Maximum shift of a host atom and defect formation energy for a set of strontium vacancies in crystals that contain silicon

Below are maximum shift of a host atom and defect formation energy of 6 strontium vacancies in crystals that contain silicon, calculated with PET-OMat-S using UPET.

| crystal | crystal structure | defect | max. shift of a host atom (Å) | defect formation energy (eV) |
|---|---|---|---|---|
| SrAl2Si2 | P-3m1 | Sr vacancy, cell of 29 atoms | 0.04 | 3.15 |
| SrAlSi | P-6m2 | Sr vacancy, cell of 23 atoms | 0.17 | 2.44 |
| SrSi2 | Pnma | Sr vacancy (9-fold site), cell of 23 atoms | 0.17 | 2.32 |
| SrTiSi2 | Pmc2_1 | Sr vacancy, cell of 31 atoms | 0.39 | 2.05 |
| Sr2Si | Pnma | Sr vacancy (3-fold site), cell of 23 atoms | 0.32 | 1.95 |
| Sr5Si3 | I4/mcm | Sr vacancy (4-fold site), cell of 31 atoms | 0.22 | 0.48 |

As a rule, the entries with a higher defect formation energy are those with a smaller maximum shift of a host atom. Compare the Sr vacancy in SrTiSi2 with the Sr vacancy in Sr5Si3. The Sr vacancy in SrTiSi2 has the higher defect formation energy, 2.05 eV against 0.48 eV, and still its maximum shift of a host atom of 0.39 Å is larger than the 0.22 Å of the Sr vacancy in Sr5Si3. Of all entries, the Sr vacancy in SrTiSi2 has the largest maximum shift of a host atom (0.39 Å) and the Sr vacancy in SrAl2Si2 the smallest (0.04 Å).

The defects are neutral, and their energies are for atoms exchanged with the pure elements.